**Results for point defects in crystals that contain gold: change in volume per atom and distance to the site's neighbours**

For 14 point defects in crystals that contain gold we calculated change in volume per atom and distance to the site's neighbours with PET-OMAD-S, using UPET 0.3.1, and collected the results in the table.

| crystal | crystal structure | defect | change in volume (%) | mean distance to neighbours (Å) |
|---|---|---|---|---|
| SrGa2Au2 | Cmme | Al-doped, cell of 30 atoms | 0.014 | 2.5599 |
| Ni3Au3Sn2 | R-3m | 16.7% Zn | −1.916 | 2.6151 |
| In2CuAu3 | P4mm | Hg-doped, cell of 24 atoms | 1.366 | 2.9034 |
| AuPO4 | C2/c | 12.5% Se | 12.344 | 2.1921 |
| AuSb2 | Pa-3 | 6.25% Bi | 0.675 | 2.8770 |
| CaAu2Ge2 | I4/mmm | Al-doped, cell of 25 atoms | −0.178 | 2.5040 |
| Li3Au | Fm-3m | Mg-doped, cell of 32 atoms | 0.574 | 2.7712 |
| Zn6Ni5Au | Pmmm | Al-doped, cell of 24 atoms | 1.901 | 2.6011 |
| KIn6Au4 | P-6m2 | 8.33% Cd | −0.357 | 2.8923 |
| AgAuPd2 | P2/m | Pt-doped, cell of 32 atoms | 0.064 | 2.8019 |
| ZrHfGa3Au | R3m | Zn-doped, cell of 24 atoms | −0.285 | 2.5824 |
| Ti3Au | Pm-3n | 25% Ag | 0.428 | 2.8386 |
| AlAuTe2 | R3m | Pb-doped, cell of 28 atoms | 1.113 | 3.1086 |
| MgAuSb | I-4m2 | 25% Sn, −2% biaxial strain in the (001) plane | −0.904 | 2.7479 |

Of all entries, AuPO4 with 12.5% Se has the largest change in volume per atom (12.344 %) and Ni3Au3Sn2 with 16.7% Zn the smallest change in volume per atom (−1.916 %). For these crystals, the distance to the site's neighbours and the change in volume per atom show no evident connection.